### Table of effective electron mass and lattice parameter a for crystals of space group P3m1 that contain sulfur

For 9 crystals of space group P3m1 that contain sulfur I calculated the effective electron mass and lattice parameter a with PBE, using the unnamed plane-wave code. The results are in the table below.

```
crystal        electron mass (mₑ)  a (Å)
Zn2SeS                      0.135   3.95
ZnPbS2                      0.451   3.95
Mg2Zn3CdSe5S                0.141   4.12
Mg2ZnCd3Se2S4               0.152   4.15
CdS                         0.120   4.19
Mg2ZnCd3Se5S                0.126   4.24
CdPbS2                      0.422   4.25
ZnCd3Sn2Se5S                0.226   4.26
HgPbS2                      0.180   4.27
```

ZnPbS2 3.95 Å, CdPbS2 4.25 Å, HgPbS2 4.27 Å: replacing one element by heavier members of its group raises the lattice parameter a at every step. Knowing the lattice parameter a of a crystal here tells you little about its effective electron mass. For Mg2ZnCd3Se5S the lattice parameter a is 4.24 Å and for CdPbS2 it is 4.25 Å, nearly the same, while the effective electron mass is 0.126 mₑ for Mg2ZnCd3Se5S and 0.422 mₑ for CdPbS2.